Films with (11-20) faces compared by density of states near the Fermi level and mean nearest-neighbour distance

Here we compare density of states near the Fermi level and mean nearest-neighbour distance for 7 films with (11-20) faces. The values come from calculations with PBEsol, run in GPAW 26.7.0.

| crystal | crystal structure | film | DOS within 0.2 eV of the Fermi level (states/eV per atom) | mean nearest-neighbour distance (Å) |
|---|---|---|---|---|
| WN(11-20) | WC type | 8.5 Å | 0.519 | 2.1197 |
| ZrTaC2(11-20) | R-3m | 9.6 Å | 0.382 | 2.1702 |
| SrMn2As2(11-20) | P-3m1 | 5.9 Å | 0.596 | 2.4950 |
| AlAgAu(11-20) | R3m | 4.4 Å | 0.523 | 2.5562 |
| YSi2(11-20) | P6/mmm | 4.1 Å | 0.835 | 2.6183 |
| CaAlSi(11-20) | P-6m2 | 8.4 Å | 0.548 | 2.6687 |
| Nb2Al(11-20) | P6_3/mmc | 9.3 Å | 1.012 | 2.6881 |

Density of states near the Fermi level spans from 0.382 states/eV per atom for ZrTaC2(11-20) to 1.012 states/eV per atom for Nb2Al(11-20). So Nb2Al(11-20) has the highest density of states near the Fermi level and ZrTaC2(11-20) the lowest density of states near the Fermi level. Mean nearest-neighbour distance and density of states near the Fermi level tend to move together. Where the mean nearest-neighbour distance is larger, the density of states near the Fermi level is mostly higher. Take ZrTaC2(11-20) and WN(11-20). ZrTaC2(11-20) has the larger mean nearest-neighbour distance, 2.1702 Å against 2.1197 Å. But its density of states near the Fermi level is lower, 0.382 states/eV per atom against 0.519 states/eV per atom. A similar mean nearest-neighbour distance does not mean a similar density of states near the Fermi level. CaAlSi(11-20) and Nb2Al(11-20) show this: 2.6687 Å and 2.6881 Å, but 0.548 states/eV per atom and 1.012 states/eV per atom.